This table holds calculated surface energy and mean nearest-neighbour distance for 11 films that contain aluminium. The method is MACE-MPA-0, the program MACE.

\begin{tabular}{lrrrr}
\hline
crystal & crystal structure & film & surface energy (J/m²) & mean nearest-neighbour distance (Å) \\
\hline
AlIn4SbP4(010) & Cm & 4.2 Å & 0.459 & 2.47 \\
AlAuO2(10-10) & P6\_3/mmc & 7.6 Å & 0.827 & 1.96 \\
Al6Cu(100) & C2/m & 5.6 Å & 0.848 & 2.62 \\
AlGaCu2O4(010) & C2/m & 7.4 Å & 1.059 & 1.87 \\
Al2O3(10-11) & R-3c & 5.9 Å & 1.096 & 1.82 \\
CaLaAlO4(100) & I4mm & 7.4 Å & 1.171 & 2.02 \\
ScAlO3(11-20) & R3c & 5.1 Å & 1.326 & 1.89 \\
ScAlN2(11-20) & P3m1 & 5.0 Å & 1.497 & 1.89 \\
Al2NiRu(110) & P4/mmm & 4.2 Å & 1.965 & 2.48 \\
AlNiRu(001) & Cmcm & 9.4 Å & 2.071 & 2.53 \\
TiAlRu2(110) & Heusler & 4.3 Å & 2.286 & 2.46 \\
\hline
\end{tabular}

The surface energy is highest for TiAlRu2(110) and lowest for AlIn4SbP4(010), at 2.286 J/m² and 0.459 J/m². Here the surface energy says little about the mean nearest-neighbour distance. The mean surface energy is 2.107 J/m² among the 3 crystals that contain ruthenium and 1.035 J/m² among the rest.